# Calculated effective hole mass, effective electron mass and formation energy of crystals of space group C2

The following table gathers calculated effective hole mass, effective electron mass and formation energy for 9 crystals of space group C2. The calculations were performed in GPAW 26.7.0 at the PBE level. The mean atomic mass is not a result of the calculations but follows directly from the chemical formula.

| crystal | hole mass (mₑ) | electron mass (mₑ) | mean atomic mass (u) | formation energy (eV/atom) |
|---|---|---|---|---|
| SiGe2SnO8 | 3.684 | 0.57 | 35 | -1.78 |
| SiSn2PbO8 | 2.428 | 0.30 | 50 | -1.54 |
| ZnCdP2O7 | 1.647 | 0.42 | 32 | -1.86 |
| BiSbS3 | 1.068 | 0.54 | 85 | -0.24 |
| Si2Se3S | 1.054 | 0.57 | 54 | -0.47 |
| HfAg4SnPb2Se8 | 0.748 | 0.61 | 111 | -0.42 |
| ScInN2 | 0.726 | 0.16 | 47 | -0.74 |
| GaInTeSe | 0.450 | 0.56 | 98 | -0.35 |
| Zn2Ge2AsP3 | 0.154 | 0.07 | 55 | -0.21 |

There is a general tendency for the formation energy to be higher in those crystals whose mean atomic mass is higher. The tendency does not hold for HfAg4SnPb2Se8 and Zn2Ge2AsP3. Although the mean atomic mass of HfAg4SnPb2Se8 is higher (111 u as against 55 u), its formation energy of -0.42 eV/atom is lower than the -0.21 eV/atom of Zn2Ge2AsP3. A mean formation energy of -1.73 eV/atom is found for the 3 crystals that contain oxygen, and one of -0.40 eV/atom for the remaining crystals.